# Summary of volume per atom and density for elemental crystals

The table lists the volume per atom and density of 10 elemental crystals, calculated with PBE in VASP 6.6.1.

| crystal | structure | volume per atom (Å³) | density (g/cm³) |
|---|---|---|---|
| Cs | P-3m1 | 117.0 | 1.89 |
| C | P4mm | 8.8 | 2.28 |
| Al | Cmmm | 18.8 | 2.39 |
| C | Cmc2_1 | 5.7 | 3.49 |
| Br | Ia-3d | 35.1 | 3.78 |
| Ga | Ia-3 | 22.4 | 5.16 |
| Bi | P1 | 36.3 | 9.55 |
| Ag | P-3m1 | 17.8 | 10.05 |
| Tl | P6_3/mmc | 31.2 | 10.88 |
| Re | P6_3/mmc | 14.8 | 20.96 |

A clear connection between the volume per atom and the density is not apparent in these data. Mean atomic mass divided by volume per atom gives the density. When u and Å³ are used, the value is converted to g/cm³ with a factor of 1.6605. At the ends of the range of the density stand Re (20.96 g/cm³) and Cs (1.89 g/cm³).